This entry gives the calculated band gap and formation energy for 10 crystals of space group Cm that contain oxygen, obtained with PBEsol in VASP.

```
crystal     band gap (eV)  formation energy (eV/atom)
YScTa2O8             3.65                     −3.2207
YAlO3                3.44                     −3.1947
Sc5InO9              3.31                     −3.2540
ZrTi2Pb3O9           2.09                     −2.4633
Ta3NbO10             1.88                     −2.8641
Ta3VO10              0.78                     −2.5973
Mg2Cd3O5             0.61                     −1.6745
LiTiV2O6             0.00                     −2.5659
Ti3NbO8              0.00                     −3.0239
Zn2CdTe2O            0.00                     −0.5564
```

In most pairs of crystals, the one with the larger band gap has the lower formation energy. Compared with Ti3NbO8, ZrTi2Pb3O9 has a larger band gap (2.09 eV against 0.00 eV) and still a formation energy that is higher (−2.4633 eV/atom against −3.0239 eV/atom).

Whether all of these crystals can be made does not follow from such calculations. Some exist only on paper.